Outward shift of the neighbours and gap between filled and empty levels for point defects in crystals that contain sulfur

This table holds calculated outward shift of the neighbours and gap between filled and empty levels of 6 point defects in crystals that contain sulfur. Method: PBEsol, program: unnamed code.

```
crystal    crystal structure                                            defect  mean outward shift of neighbours (Å)  gap between filled and empty levels (eV)
Sn3Te2S                P-3m1                Te-on-S antisite, cell of 24 atoms                                   0.1                                       0.0
ZnS                      R3m  S-on-Zn antisite (site 5 of 5), cell of 30 atoms                                   0.1                                       1.1
FeAsS                 P2_1/c                Fe-on-S antisite, cell of 36 atoms                                   0.0                                       0.2
MgCdSeS                 Pmm2               Mg-on-Cd antisite, cell of 32 atoms                                  -0.1                                       1.7
Zn6Se5S                 P3m1        Se vacancy (site 1 of 5), cell of 47 atoms                                  -0.3                                       1.2
AlGaAg2S4                I-4                       S vacancy, cell of 31 atoms                                  -0.6                                       1.3
```

Crystals with a larger outward shift of the neighbours mostly have a smaller gap between filled and empty levels. The S-on-Zn antisite in ZnS does not fit this trend. Its outward shift of the neighbours is larger than that of the Fe-on-S antisite in FeAsS (0.1 Å against 0.0 Å), yet its gap between filled and empty levels is larger (1.1 eV against 0.2 eV).